A computational survey of maximum zone-centre phonon frequency without LO shift, volume per atom and elastic constant C44 in crystals that contain zinc

The table lists the maximum zone-centre phonon frequency without LO shift, volume per atom and elastic constant C44 of 17 crystals that contain zinc, calculated at the MACE-MPA-0+D3(BJ) level with MACE 0.3.16.

```
crystal     structure  max. phonon at Γ, no LO shift (cm⁻¹)  volume per atom (Å³)  C44 (GPa)
Zn2PbI6           R3m                                 151.6                33.743        7.4
ZnTeO4          F-43m                                 829.8                27.733        8.1
MnZnPCl           R3m                                 351.8                21.978        8.4
Zn5TeC2         P-62m                                 616.9                16.719        8.9
Mg3Zn2CdS6       P3m1                                 394.8                21.863       14.8
Mg3ZnSe4         P3m1                                 332.2                25.295       15.1
MgZnCd2O4        P3m1                                 560.6                14.207       15.3
ZnCS3            R-3c                                 873.9                16.889       20.4
Sc2Zn2CdO6        R3m                                 636.6                13.024       22.9
MgZn5O6            R3                                 524.7                12.093       35.6
Mg2Zn5O7          R3m                                 588.4                12.092       35.9
Mg3Zn2Se5      I4/mmm                                 268.0                19.345       41.1
Mg5Zn3Se8         R3m                                 342.5                19.355       44.4
ZnSnO3            R3m                                 549.3                12.080       46.5
MgZnIn4O8       F-43m                                 578.6                12.918       68.2
Zn2AlGa3O8       R-3m                                 679.0                10.354       69.5
Mg2Zn3O5        I-4m2                                 599.0                12.030       69.5
```

The data indicate an inverse tendency: where the volume per atom is larger, the elastic constant C44 is mostly lower. One departure from the trend concerns Mg5Zn3Se8 and MgZnCd2O4: the volume per atom of Mg5Zn3Se8 is larger (19.355 Å³ versus 14.207 Å³), yet its elastic constant C44 (44.4 GPa) is higher than that of MgZnCd2O4 (15.3 GPa).